The table lists 16 crystals of four elements with their transverse speed of sound, volume per atom, shear modulus and bulk modulus. I calculated all values with MEAM in LAMMPS.

```
crystal,transverse speed of sound (km/s),volume per atom (Å³),shear modulus (GPa),bulk modulus (GPa)
Mn5Fe4Co6Ni (Fmmm),2.76,11.536,63,184.13
MnFeCoNi (P2/m),2.80,11.493,65,182.58
MnFeCoNi2 (Pm),2.86,11.441,68,179.54
MnFeCoNi2 (Pc),2.87,11.442,69,181.09
Mn2FeCo2Ni7 (Pm),3.02,11.265,78,184.93
Mn2FeCo3Ni6 (Pmm2),3.02,11.263,78,189.00
MnFeCo3Ni3 (P4mm),3.04,11.227,79,189.87
MnFe4Co6Ni5 (Fmmm),3.08,11.308,80,199.92
MnFeCo2Ni4 (C2/m),3.07,11.261,81,194.61
MnFeCoNi5 (Pmm2),3.08,11.268,81,185.75
CrFe2Co2Ni7 (P-4m2),3.10,11.210,82,189.85
MnFeCo3Ni3 (R-3m),3.11,11.244,83,203.34
MnFe2Co2Ni7 (P2/m),3.14,11.252,84,188.19
MnFe2Co2Ni7 (Pmmm),3.16,11.256,85,188.02
MnFe2Co2Ni7 (P-4m2),3.16,11.257,85,188.13
MnFe2CoNi8 (Pmm2),3.17,11.253,86,185.21
```

For bulk modulus, the range runs from 179.54 GPa for MnFeCoNi2 (Pm) up to 203.34 GPa for MnFeCo3Ni3 (R-3m). Where the volume per atom is larger, the bulk modulus is usually lower. MnFe4Co6Ni5 and MnFe2CoNi8 do not fit the tendency. With 11.308 Å³ against 11.253 Å³, MnFe4Co6Ni5 has the larger volume per atom, while its bulk modulus of 199.92 GPa is higher than the 185.21 GPa of MnFe2CoNi8.